# Crystals that contain sulfur: effective electron mass, formation energy and effective hole mass from calculation

The table lists the calculated effective electron mass, formation energy and effective hole mass of 15 crystals that contain sulfur, obtained at the r2SCAN+D3(BJ) level with VASP.

| crystal | structure | electron mass (mₑ) | formation energy (eV/atom) | hole mass (mₑ) |
|---|---|---|---|---|
| SiGeS4 | Pbcm | 0.880 | -0.62 | 1.657 |
| WMo3S8 | Cm | 0.730 | -1.04 | 0.700 |
| GeS2 | Ibam | 0.637 | -0.43 | 1.874 |
| Mo4TeSe3S4 | Pm | 0.628 | -0.83 | 0.926 |
| HfS2 | CdI2 type | 0.613 | -1.90 | 0.784 |
| Zr2Se3S | P-3m1 | 0.499 | -1.65 | 0.590 |
| Hg4Se3S | P-1 | 0.301 | -0.21 | 0.693 |
| In2SeS | Cm | 0.286 | -0.69 | 0.376 |
| In4Se3S | P1 | 0.269 | -0.67 | 0.341 |
| Ga4Se3S | Cm | 0.225 | -0.71 | 0.362 |
| Ga4Te2SeS | Cm | 0.224 | -0.53 | 0.353 |
| Bi6Te3Se4S2 | P-1 | 0.166 | -0.35 | 0.441 |
| Bi6Te3Se4S2 | C2/m | 0.165 | -0.35 | 0.398 |
| GaInSeS | P6_3mc | 0.157 | -0.70 | 0.334 |
| GaIn3Se3S | Pm | 0.140 | -0.67 | 0.275 |

Where the effective electron mass was larger, the effective hole mass was usually larger too. A counterexample came from In4Se3S and Bi6Te3Se4S2 (C2/m): with 0.269 mₑ the effective electron mass of In4Se3S was larger than the 0.165 mₑ of Bi6Te3Se4S2 (C2/m), but its effective hole mass of 0.341 mₑ was smaller than 0.398 mₑ. For the 11 crystals that contain selenium, the average effective electron mass was 0.278 mₑ. The remaining crystals averaged 0.715 mₑ.